# Crystals of space group I-42d: lattice parameter a, density and band gap

Calculations with BEEF-vdW, run in VASP, supply the lattice parameter a, density and band gap of the 10 crystals of space group I-42d in the table. The calculations play no part in the mean atomic mass, which the formula already gives.

```
crystal	a (Å)	density (g/cm³)	mean atomic mass (u)	band gap (eV)
SiO2	4.9606	2.202	20	5.748
CdSiP2	5.7582	3.849	51	1.579
SnO2	5.8107	3.679	50	2.207
AlAgS2	5.8235	3.747	50	2.049
CdGeP2	5.8418	4.377	62	0.621
Zn2TeSe	6.0033	5.185	84	0.973
CdPbP2	6.1124	5.572	95	0.000
AlCuTe2	6.1434	5.002	86	1.059
AlAgTe2	6.4895	5.033	98	1.106
Hf2GeN4	7.3813	8.887	69	1.843
```

Crystals with a larger lattice parameter a tend to have a higher density as well. One exception involves AlCuTe2 and Zn2TeSe. Although AlCuTe2 has the larger lattice parameter a, with 6.1434 Å against 6.0033 Å, its density of 5.002 g/cm³ is lower than that of Zn2TeSe, 5.185 g/cm³. Of all entries, Hf2GeN4 shows the largest lattice parameter a (7.3813 Å), while SiO2 shows the smallest (4.9606 Å).